On the change in volume per atom and substitution energy of selenium-doped crystals

Here I collect 14 selenium-doped crystals together with their change in volume per atom and substitution energy. All values come from my own PBEsol calculations in VASP.

| crystal | crystal structure | defect | change in volume (%) | substitution energy (eV) |
|---|---|---|---|---|
| Zn3CdTeS3 | P3m1 | Se-doped, cell of 32 atoms | −1.49 | −0.79 |
| TaCd2SbAs4 | Pmm2 | Se-doped, cell of 32 atoms | −2.00 | −0.67 |
| Al3Sb2As | P3m1 | Se-doped, cell of 36 atoms | −0.87 | −0.34 |
| Cd2Hg4Te3S3 | P3m1 | Se-doped, cell of 36 atoms | 0.73 | −0.04 |
| Sb4AsPS4 | Cm | Se-doped, cell of 30 atoms | 0.76 | 0.08 |
| PdPtTe4 | P-3m1 | Se-doped, cell of 24 atoms | −1.05 | 0.15 |
| Al7Sb3As2P2 | R3m | Se-doped, cell of 42 atoms | 0.16 | 0.20 |
| GaAlP2 | R3m | Se-doped, +4.5% biaxial strain in the (0001) plane, cell of 28 atoms | −0.43 | 0.29 |
| ZnGeCS | I2_12_12_1 | Se-doped, cell of 32 atoms | 0.98 | 0.51 |
| ZrSiS | Cmme | Se-doped, +1.6% biaxial strain in the (110) plane, cell of 24 atoms | 0.44 | 0.51 |
| GaInN2 | R3m | Se-doped, cell of 28 atoms | 5.79 | 1.89 |
| TiMo3C2N2 | P-3m1 | Se-doped, cell of 32 atoms | 3.50 | 2.08 |
| CaCl2 | Pnnm | Se-doped, cell of 24 atoms | 1.47 | 3.18 |
| LiCl | rock salt | Se-doped, cell of 54 atoms | 0.90 | 3.58 |

Of the crystals in the table, Se-doped LiCl has the highest substitution energy (3.58 eV) and Se-doped Zn3CdTeS3 the lowest (−0.79 eV). As a rough rule, the higher the substitution energy, the larger the change in volume per atom, with some exceptions. Compare Se-doped GaAlP2 and Se-doped Cd2Hg4Te3S3. The substitution energy is 0.29 eV for Se-doped GaAlP2 and −0.04 eV for Se-doped Cd2Hg4Te3S3, the change in volume per atom −0.43 % and 0.73 %. Here the crystal with the higher substitution energy has the smaller change in volume per atom, contrary to the trend. Splitting the table into the 3 crystals that contain cadmium and the rest, I find mean values of substitution energy of −0.50 eV and 1.10 eV.

For the defect energies, atoms are exchanged with the pure elements, and the defects are neutral.